The table lists the band gaps of 9 crystals of space group C2/c, as calculated with AM05 in Quantum ESPRESSO. Relaxation of the crystal structures had been carried out with PBEsol in advance. Values of the mean atomic mass derive from the formula rather than from the calculations.

| crystal | band gap (eV) | mean atomic mass (u) |
|---|---|---|
| SbO2 | 2.25 | 51.25 |
| AsO2 | 2.03 | 35.64 |
| YScSi2O7 | 4.55 | 27.46 |
| BiO2 | 1.12 | 80.33 |
| LaNbSe4 | 0.00 | 91.28 |
| InCuW2O8 | 0.69 | 56.17 |
| LaNbS4 | 0.33 | 60.01 |
| LaNbO4 | 3.63 | 49.30 |
| VNiPt | 0.00 | 101.57 |

Where the mean atomic mass is higher, the band gap is usually smaller. An exception is SbO2: its mean atomic mass is higher than that of AsO2 (51.25 u against 35.64 u), yet its band gap is larger (2.25 eV against 2.03 eV).